For 6 crystals of space group I-4m2 that contain arsenic, the table gives the band gaps as calculated with PBE in ABINIT. All crystal structures had been relaxed with another method, PBEsol, before these runs. The mean atomic mass follows from the formula alone and was not calculated.

```
crystal    mean atomic mass (u)  band gap (eV)
GaIn2As3                   87.4          0.000
GaIn2AsP2                  72.7          0.451
AlGa2As3                   65.2          0.898
Al3SbAs2                   58.8          1.173
Al3As2P                    43.6          1.455
Al2GaAsP2                  43.4          1.530
```

The order by mean atomic mass is the exact reverse of the order by band gap. Al2GaAsP2 tops the table in band gap with 1.530 eV, while GaIn2As3 is at the bottom with 0.000 eV.